### Band gap and effective electron mass across a set of sheets that contain silicon

The table lists the band gap and effective electron mass of 9 sheets that contain silicon, all calculated with r2SCAN in VASP.

```
crystal,band gap (eV),electron mass (mₑ)
SiAs,2.043,0.24
ZnSiCl6,4.410,2.63
InSiS3,2.359,0.29
SiPH6F,5.396,0.49
InSiTeS2,1.822,0.54
In2Si2Te5S,1.099,0.37
Zn3SiPb2Cl18,1.849,1.83
In2Si2TeS5,1.983,0.60
Zn3Si2PbCl18,1.780,2.29
```

There is no clear pattern between effective electron mass and band gap across these crystals. The largest band gap belongs to SiPH6F, at 5.396 eV, and the smallest band gap to In2Si2Te5S, at 1.099 eV.